Listed here are 8 point defects in crystals that contain gallium with their distance to the site's neighbours, density of states near the Fermi level and substitution energy, calculated with r2SCAN in the unnamed code.

| crystal | crystal structure | defect | mean distance to neighbours (Å) | DOS within 0.4 eV of the Fermi level (states/eV per atom) | substitution energy (eV) |
|---|---|---|---|---|---|
| GaIn3GeTe5 | Imm2 | P-doped, cell of 30 atoms | 2.70 | 0.4 | 0.6 |
| Ti2Ga | P6_3/mmc | Zn-doped, cell of 36 atoms | 2.81 | 1.0 | 1.0 |
| GaInTe2 | R-3m | Cd-doped, cell of 52 atoms | 3.04 | 0.4 | −0.1 |
| ZnGaAu | P-62m | In-doped, cell of 27 atoms | 2.80 | 0.3 | 1.4 |
| Ga4SbAs2N | Pmm2 | Pb-doped, cell of 32 atoms | 2.66 | 0.1 | 0.1 |
| Zr5Ga3O | P6_3/mcm | Pb-doped, cell of 36 atoms | 2.83 | 0.6 | 2.4 |
| Ba3Al3Ga2 | P6_3/mmc | La-doped, cell of 32 atoms | 3.54 | 0.4 | −0.6 |
| Ga5Pd | I4/mcm | Pb-doped, cell of 24 atoms | 2.68 | 0.2 | 1.4 |

There is a tendency for the distance to the site's neighbours to increase with the density of states near the Fermi level. Compare Zn-doped Ti2Ga and La-doped Ba3Al3Ga2. The density of states near the Fermi level is 1.0 states/eV per atom for Zn-doped Ti2Ga and 0.4 states/eV per atom for La-doped Ba3Al3Ga2. The distance to the site's neighbours of Zn-doped Ti2Ga, 2.81 Å, is nevertheless smaller than that of La-doped Ba3Al3Ga2, 3.54 Å. At 3.54 Å, the distance to the site's neighbours of La-doped Ba3Al3Ga2 is the largest in the set. The distance to the site's neighbours of Pb-doped Ga4SbAs2N is the smallest, at 2.66 Å.